For 10 crystals that contain oxygen, the table gives the mean nearest-neighbour distance, band gap and density as calculated with MS0 in VASP 6.6.1.

```
crystal    structure  mean nearest-neighbour distance (Å)  band gap (eV)  density (g/cm³)
HfO2        P4_2/nmc                               2.0404           5.19           10.604
ZrHf3O8        I-42m                               2.0404           5.00            9.416
ZrHfO4        I4_1/a                               2.0397           4.86            8.249
Mg2HfTiO6         R3                               1.9723           4.35            5.710
CaTaNO2         P4mm                               2.0203           2.64            6.527
TiSiO4         I-4m2                               1.7979           2.63            3.829
LiNbO3          P4mm                               1.9098           2.45            3.894
ZrHfN2O         I4mm                               2.0176           2.14            5.998
Sr2SiGeO6      Fm-3m                               1.9983           1.67            5.891
Ba2InBiO6      Fm-3m                               2.2901           0.00            7.503
```

No crystal here exceeds Ba2InBiO6 in mean nearest-neighbour distance, and none falls below TiSiO4. A larger mean nearest-neighbour distance is, for the most part, accompanied by a higher density. Compare Ba2InBiO6 and HfO2: the first has the larger mean nearest-neighbour distance, 2.2901 Å against 2.0404 Å, but its density is lower, 7.503 g/cm³ against 10.604 g/cm³.